Scope: 8 crystals of three elements. Quantities: elastic constant C33, formation energy and Poisson's ratio. Method: PBEsol, run in the unnamed plane-wave code.

| crystal | C33 (GPa) | formation energy (eV/atom) | Poisson's ratio |
|---|---|---|---|
| CuAuSn2 (P-6m2) | 169.9 | -0.147 | 0.3520 |
| TaNiSi4 (R-3m) | 337.6 | -0.282 | 0.3028 |
| Ta3WC2 (P3m1) | 531.2 | -0.532 | 0.2706 |
| CaPt6B2 (P6/mmm) | 433.6 | -0.561 | 0.3918 |
| Ta4NbP5 (P-6m2) | 436.0 | -1.040 | 0.2460 |
| Ti3Cu2W (P4/mmm) | 175.1 | -0.057 | 0.3527 |
| GaIn3As4 (P3m1) | 118.2 | -0.192 | 0.2935 |
| Ge3Pb2C (P3m1) | 102.3 | 0.605 | 0.3051 |

As a rule, the formation energy is lower for the crystals whose elastic constant C33 is higher. The tendency does not hold for Ti3Cu2W and GaIn3As4. Although Ti3Cu2W has the higher elastic constant C33, 175.1 GPa against 118.2 GPa, its formation energy of -0.057 eV/atom is higher than the -0.192 eV/atom of GaIn3As4. Averaged over the 3 crystals that contain tantalum, the elastic constant C33 is 434.9 GPa. Over the remaining crystals it is 199.8 GPa.